### Minimum direct gap and mean nearest-neighbour distance of crystals of space group P3m1 that contain germanium

The table below gives minimum direct gap and mean nearest-neighbour distance for 10 crystals of space group P3m1 that contain germanium, calculated with r2SCAN using VASP 6.6.1. No calculation went into the mean atomic mass. It is derived from the formula of each crystal.

\begin{tabular}{lrrr}
\hline
crystal & minimum direct gap (eV) & mean atomic mass (u) & mean nearest-neighbour distance (Å) \\
\hline
SiGe7 & 0.371 & 67.1 & 2.4363 \\
Si5Ge11 & 0.432 & 58.7 & 2.4129 \\
Ge5SnTeSe5 & 0.613 & 83.7 & 2.6963 \\
Ge2SnC3 & 0.616 & 50.0 & 1.8992 \\
Si5Ge3 & 0.898 & 44.8 & 2.3771 \\
SiGeSn4O8 & 1.684 & 50.3 & 1.9387 \\
SiGe2C3 & 2.482 & 34.9 & 1.8157 \\
Si3GeC4 & 3.734 & 25.6 & 1.8936 \\
HfSi2GeO8 & 4.776 & 36.3 & 1.6527 \\
Si3GeO8 & 5.478 & 23.7 & 1.6107 \\
\hline
\end{tabular}

Of the crystals listed, Si3GeO8 has the largest minimum direct gap (5.478 eV) and SiGe7 the smallest (0.371 eV). As a rule, the minimum direct gap is smaller where the mean nearest-neighbour distance is larger. This is a tendency, not a strict law.

Compare Ge5SnTeSe5 with SiGe7. Although Ge5SnTeSe5 has the larger mean nearest-neighbour distance (2.6963 Å, against 2.4363 Å), its minimum direct gap of 0.613 eV is larger than the 0.371 eV of SiGe7. Ge2SnC3 and Si3GeC4 have nearly the same mean nearest-neighbour distance (1.8992 Å and 1.8936 Å) but clearly different minimum direct gaps: 0.616 eV and 3.734 eV.